Data on single layers: ionisation energy and minimum direct gap

For each of 10 single layers, the table gives the ionisation energy and minimum direct gap as calculated with PBE+D3(BJ) in Quantum ESPRESSO 7.5. The structures used had previously been relaxed with PBEsol.

| crystal | ionisation energy (eV) | minimum direct gap (eV) |
|---|---|---|
| InS | 6.401 | 2.06 |
| MgI2 | 6.344 | 4.11 |
| InSe | 5.993 | 1.77 |
| InTe | 5.455 | 1.72 |
| As2S3 | 5.426 | 1.15 |
| As2Se3 | 5.090 | 0.90 |
| CuTe2I | 5.053 | 1.19 |
| CuTe2Br | 5.036 | 1.17 |
| CuTe2Cl | 4.991 | 1.14 |
| As2Te3 | 4.670 | 0.88 |

Crystals with a higher ionisation energy tend to have a larger minimum direct gap as well. Compare As2S3 with CuTe2I: the ionisation energy is 5.426 eV for As2S3 and 5.053 eV for CuTe2I, so higher for As2S3, whereas the minimum direct gap of As2S3, 1.15 eV, is smaller than that of CuTe2I, 1.19 eV. The comparison of As2Se3 with CuTe2Br gives a further exception. The ionisation energy is 5.090 eV for As2Se3 and 5.036 eV for CuTe2Br, so As2Se3 has the higher ionisation energy, yet its minimum direct gap of 0.90 eV is smaller than the value of 1.17 eV for CuTe2Br. The ionisation energy of InS, 6.401 eV, is close to that of MgI2, 6.344 eV. Their minimum direct gaps, however, are 2.06 eV and 4.11 eV.